# Computed values of band gaps for crystals that contain zirconium

The table lists the band gaps of 9 crystals that contain zirconium, calculated with PBEsol+U in VASP. Before these calculations, the structures were relaxed with PBEsol. The mean atomic mass requires no calculation of the crystal. It follows from the formula alone.

| crystal | structure | mean atomic mass (u) | band gap (eV) |
|---|---|---|---|
| Zr2HfTiO8 | P-42m | 45 | 3.7 |
| ZrTiO4 | Cmmm | 34 | 2.4 |
| Zr2HfTiSe8 | P-42m | 87 | 0.3 |
| ZrHfO4 | P-4m2 | 56 | 4.2 |
| SrZrO3 | cubic perovskite | 45 | 3.3 |
| SrCaZr2O6 | P4/mmm | 41 | 3.3 |
| ZrSiO4 | P2/c | 31 | 3.4 |
| ZrVN2Cl | I-4m2 | 41 | 0.0 |
| ZrTiPb2O6 | P4/mmm | 65 | 2.2 |

No crystal here exceeds ZrHfO4 in band gap, and none falls below ZrVN2Cl. In this table, the mean atomic mass and the band gap are not related in any clear way.

Whether every one of these crystals can actually be made is not settled by such calculations. Some are known only on paper.